Using r2SCAN+rVV10 as implemented in VASP, the density of states near the Fermi level and maximum atomic spin moment of 10 point defects in crystals that contain cobalt were calculated. The results are shown below. The crystal structures had been relaxed with PBE before these calculations.

| crystal | crystal structure | defect | DOS within 0.4 eV of the Fermi level (states/eV per atom) | max. spin moment of an atom (μB) |
|---|---|---|---|---|
| Al6Co5Ru | P4/mmm | Al-on-Co antisite (site 2 of 3), cell of 24 atoms | 0.333 | 0.735 |
| Al3Co2Ni | P-3m1 | Co vacancy, cell of 35 atoms | 0.351 | 0.922 |
| Co9S8 | Fm-3m | Co-on-S antisite (4-fold site), cell of 34 atoms | 0.442 | 2.157 |
| Fe3Co | P4/mmm | 25% Pd | 0.468 | 2.915 |
| GaCo | CsCl type | Ru-doped, cell of 32 atoms | 0.481 | 1.666 |
| CaCo2As2 | I4/mmm | 25% Ge | 0.553 | 0.744 |
| Fe2Co3 | I4/mmm | 25% Zn | 0.574 | 2.957 |
| TaCo6W | P-6m2 | 16.7% Ni | 0.612 | 0.896 |
| TaCo6Mo | P4/mmm | Co vacancy (next to 8 Co and 4 Mo), cell of 31 atoms | 0.629 | 0.871 |
| TiCo6Mo | P-6m2 | Ti-on-Co antisite (site 2 of 2), cell of 24 atoms | 0.835 | 0.990 |

Among these crystals, Fe2Co3 with 25% Zn has the largest maximum atomic spin moment, at 2.957 μB, and the Al-on-Co antisite in Al6Co5Ru the smallest, at 0.735 μB. No clear connection between the maximum atomic spin moment and the density of states near the Fermi level can be seen among these crystals. Although their maximum atomic spin moments are close (0.735 μB for the Al-on-Co antisite in Al6Co5Ru, 0.744 μB for CaCo2As2 with 25% Ge), the densities of states near the Fermi level of the Al-on-Co antisite in Al6Co5Ru and CaCo2As2 with 25% Ge differ clearly: 0.333 states/eV per atom against 0.553 states/eV per atom.